Using VASP at the PW91 level, I obtained the work function and density of states near the Fermi level of 9 films that contain titanium, as listed below. I took the crystal structures from earlier relaxations with PBEsol.

| crystal | crystal structure | film | work function (eV) | DOS within 0.2 eV of the Fermi level (states/eV per atom) |
|---|---|---|---|---|
| TiCd(100) | P4/nmm | 8.6 Å | 3.842 | 1.07 |
| TiTaSi4(010) | Amm2 | 3.5 Å | 4.690 | 0.97 |
| TiNiSi2(001) | Pmmn | 9.7 Å | 3.623 | 0.67 |
| TiPdSi2(100) | Pmn2_1 | 5.9 Å | 4.580 | 0.67 |
| TiSi(010) | Cmmm | 16.5 Å | 3.607 | 0.64 |
| TiNiGe2(100) | Pmn2_1 | 7.7 Å | 4.329 | 0.61 |
| HfTiSi2(100) | Pmn2_1 | 7.4 Å | 3.800 | 0.60 |
| ZrTiSi2(100) | Pmn2_1 | 7.4 Å | 3.751 | 0.60 |
| TiNbSi4(010) | P2_1/m | 7.1 Å | 4.407 | 0.42 |

Sorting the crystals by work function does not bring their density of states near the Fermi level into any recognisable order.